In this section I turn to 17 crystals that contain lead. Their volume per atom and maximum zone-centre phonon frequency without LO shift, as listed below, come from calculations with PBE that I carried out in the unnamed plane-wave code.

```
crystal     structure  volume per atom (Å³)  max. phonon at Γ, no LO shift (cm⁻¹)
Si3PbC4          P3m1                 12.33                                   878
ZrSn2Pb3O9      P-3m1                 14.26                                   787
ZrSnPb2O6       Fm-3m                 14.32                                   780
ZrSnPb2O6      P4/mmm                 14.35                                   715
HfTi2Pb3O9     P4/mmm                 13.19                                   711
Sn3PbO8          Cmmm                 13.09                                   678
LaAgPbTeO6      F-43m                 14.73                                   638
TiNbPb2O6      P4/mmm                 13.09                                   588
Si14GePb        P-42m                 21.64                                   477
Sc3PbB          Pm-3m                 20.55                                   459
Si5Sn2Pb           Cm                 26.30                                   402
Cd4Pb2TeS5       P3m1                 30.36                                   271
ZnPb2Cl6       I4/mmm                 24.98                                   267
CaPb2Cl6       I4/mmm                 30.59                                   243
GeSnPb6         P-42m                 40.34                                   155
Cs2TlPb3I9      P-3m1                 52.00                                   120
SnPb            I-4m2                 30.99                                    98
```

There is a tendency, though not a strict one, for the volume per atom to decrease as the maximum zone-centre phonon frequency without LO shift increases. Consider ZrSnPb2O6 (P4/mmm) and TiNbPb2O6. The maximum zone-centre phonon frequency without LO shift is 715 cm⁻¹ for ZrSnPb2O6 (P4/mmm) and 588 cm⁻¹ for TiNbPb2O6, so ZrSnPb2O6 (P4/mmm) has the higher maximum zone-centre phonon frequency without LO shift. Its volume per atom, however, is larger: 14.35 Å³, as against 13.09 Å³.

ZrSnPb2O6 (Fm-3m) and Sn3PbO8 also run against the tendency: the maximum zone-centre phonon frequency without LO shift is 780 cm⁻¹ for ZrSnPb2O6 (Fm-3m) and 678 cm⁻¹ for Sn3PbO8, yet the volume per atom is 14.32 Å³ for ZrSnPb2O6 (Fm-3m) and 13.09 Å³ for Sn3PbO8, so the volume per atom of ZrSnPb2O6 (Fm-3m) is larger. The maximum zone-centre phonon frequency without LO shift ranges from 98 cm⁻¹ for SnPb to 878 cm⁻¹ for Si3PbC4. Among the crystals that contain oxygen, of which there are 7, the maximum zone-centre phonon frequency without LO shift averages 700 cm⁻¹, while among the rest it averages 337 cm⁻¹. Whether all of these crystals can be synthesised is not something these calculations reveal, and some of them exist only on paper.